### Band gaps of crystals of space group R3m that contain selenium

The following table gives the band gaps of 9 crystals of space group R3m that contain selenium. The values are results of LDA calculations carried out in PySCF. The structures used here come from an earlier relaxation carried out with PBE+D3(BJ). The mean atomic mass is not a calculated result. It follows directly from the chemical formula.

```
crystal    band gap (eV)  mean atomic mass (u)
InSbTe2Se          0.000                114.15
Nb2TeSeS2          0.000                 76.08
TaSe2              0.000                112.96
Sb2Te2Se           0.175                115.54
InBiTeSe2          0.216                121.87
BiSbTeSe2          0.249                123.26
CdPbTeSe           0.718                131.55
WSe2               0.872                113.93
Al2SeS             1.103                 41.25
```

The mean atomic mass and the band gap show no evident connection here. With nearly equal mean atomic mass, 115.54 u for Sb2Te2Se and 113.93 u for WSe2, the two crystals differ clearly in band gap: 0.175 eV against 0.872 eV. Dividing the table by whether the crystals contain tellurium gives a mean band gap of 0.226 eV for the 6 that do and 0.658 eV for those that do not. The band gaps from LDA are usually lower than measured values. Calculations such as these leave open whether all of the crystals can be produced. Some exist only on paper.